Calculations with HSEsol in the unnamed code gave the density, Fermi velocity and volume per atom of 7 crystals that contain ruthenium, which are listed in the table.

| crystal | structure | density (g/cm³) | mean Fermi velocity (×10⁵ m/s) | volume per atom (Å³) |
|---|---|---|---|---|
| NiRuSi2 | P4mm | 7.55 | 4.03 | 11.88 |
| RuMo | Pmma | 11.65 | 4.36 | 14.04 |
| Ta2Ru | I4/mmm | 15.94 | 4.90 | 16.08 |
| Nb2Ru | I4/mmm | 9.93 | 5.61 | 16.00 |
| RuMo2 | I4/mmm | 11.08 | 5.64 | 14.64 |
| AlRu | CsCl type | 8.25 | 6.93 | 12.89 |
| PtRu3 | Cu3Au type | 15.46 | 7.74 | 13.38 |

The density and the Fermi velocity showed no evident connection across these crystals.